# Minimum optical phonon frequency and formation energy of crystals that contain copper

MACE 0.3.16 calculations at the MACE-MPA-0+D3(BJ) level were carried out for 14 crystals that contain copper, and the resulting minimum optical phonon frequency and formation energy are tabulated below. The column of mean atomic masses is taken from the formulas and does not stem from the calculations.

| crystal | mean atomic mass (u) | min. optical phonon at Γ (cm⁻¹) | formation energy (eV/atom) |
|---|---|---|---|
| CdCu2GeTe4 (I-4) | 103 | 42.9 | -0.087 |
| CuBiAsCl (R3m) | 96 | 17.9 | -0.191 |
| CuAsBr4 (C2/m) | 76 | -46.2 | -0.576 |
| GaTlCu2S4 (I-4) | 66 | 65.7 | -0.467 |
| LiCuAg6O4 (C2) | 65 | 46.9 | -0.426 |
| La2YCu3O6 (C2/m) | 54 | 44.6 | -2.460 |
| NbCu3O4 (P-43m) | 43 | -109.8 | -0.786 |
| NbCuO3 (R3c) | 41 | -33.5 | -1.938 |
| NbCuSe2O7 (Cmcm) | 39 | -128.4 | -1.390 |
| KTiCuN2 (P-4m2) | 36 | 91.4 | -0.608 |
| LiCuO (I4/mmm) | 29 | 91.6 | -1.289 |
| Ti2AlCuO6 (R3) | 28 | 84.3 | -2.733 |
| KCuH2O2 (C2) | 23 | -72.5 | -1.092 |
| NaCuH2O2 (C2) | 20 | 65.2 | -1.082 |

Where the formation energy is higher, the mean atomic mass is, as a rule, higher too. An exception is formed by NaCuH2O2 and La2YCu3O6: the formation energy of NaCuH2O2 (-1.082 eV/atom) is higher than that of La2YCu3O6 (-2.460 eV/atom), yet its mean atomic mass (20 u) is lower than that of La2YCu3O6 (54 u). A mean formation energy of -1.466 eV/atom is found for the 9 crystals that contain oxygen, compared with -0.386 eV/atom for the remainder. The highest formation energy in the table is found for CdCu2GeTe4 (-0.087 eV/atom), the lowest for Ti2AlCuO6 (-2.733 eV/atom).

Imaginary phonon frequencies are listed in the table as negative numbers. Where one appears, the structure is taken to be unstable in the form given. Calculations of this kind do not show whether all of these crystals can be made. Some of them exist only on paper.